The bulk modulus, volume per atom and longitudinal speed of sound in the following table are calculated values. They were obtained with PET-OMat-S in UPET 0.3.1 for 13 crystals that contain platinum.

| crystal | bulk modulus (GPa) | volume per atom (Å³) | longitudinal speed of sound (km/s) |
|---|---|---|---|
| NiPtRu2 (C2/m) | 261 | 13.56 | 5.512 |
| Ni2PdPt (R3m) | 198 | 13.37 | 4.831 |
| TiMnAlPt (F-43m) | 191 | 13.71 | 5.789 |
| MnFeNiPt (P4mm) | 179 | 13.14 | 4.914 |
| Ni2PtIrSi2 (P3m1) | 167 | 13.42 | 4.534 |
| Al2NiPt (P2_1) | 165 | 13.67 | 5.359 |
| Al2PtRh (C2/m) | 161 | 14.75 | 4.855 |
| Cu8Pt (I4/mmm) | 153 | 12.29 | 4.577 |
| Pd3PtSi4 (Pm) | 150 | 15.15 | 5.169 |
| TiAlCoPt (P4mm) | 148 | 14.13 | 4.682 |
| LaPtSb (half-Heusler) | 86 | 26.92 | 3.687 |
| Zn3PtTeSe3 (P4/mmm) | 75 | 20.12 | 3.884 |
| PtPb3P2 (P1) | 50 | 26.48 | 2.781 |

Of all crystals in the table, LaPtSb has the largest volume per atom (26.92 Å³), and Cu8Pt has the smallest volume per atom (12.29 Å³). In most cases, the crystals whose bulk modulus is higher are those whose volume per atom is smaller. TiMnAlPt and Cu8Pt go against this tendency. The bulk modulus is 191 GPa for TiMnAlPt and 153 GPa for Cu8Pt, so it is higher for TiMnAlPt, but the volume per atom of TiMnAlPt is larger: 13.71 Å³ compared with 12.29 Å³. On average, the volume per atom is 13.43 Å³ for the 5 crystals that contain nickel. For the remaining crystals it is 17.94 Å³.